Here are the elastic constant C13, Young's modulus, lattice thermal conductivity at 300 K and formation energy of 6 crystals of space group R3m that contain phosphorus. None of these values is taken from experiment: each comes from my own PBEsol calculation in VASP.

```
crystal      C13 (GPa)  Young's modulus (GPa)  lattice thermal conductivity at 300 K (W/(m K))  formation energy (eV/atom)
Al3In2As2P3         40                  94.40                                             17.9                       -0.37
In5As3P2            34                  73.60                                             22.1                       -0.19
AlGa2In2P5          41                 104.78                                             28.2                       -0.33
InSiP               37                  99.99                                             32.3                       -0.08
AlInP2              42                  97.72                                             35.4                       -0.36
Al5As3P2            41                 106.49                                             41.2                       -0.48
```

In most cases, the crystal with the higher lattice thermal conductivity at 300 K also has the higher Young's modulus. One counterexample is AlInP2 compared with AlGa2In2P5. Its lattice thermal conductivity at 300 K is higher (35.4 W/(m K) versus 28.2 W/(m K)), while its Young's modulus is lower (97.72 GPa versus 104.78 GPa). I find the highest lattice thermal conductivity at 300 K for Al5As3P2 (41.2 W/(m K)) and the lowest for Al3In2As2P3 (17.9 W/(m K)).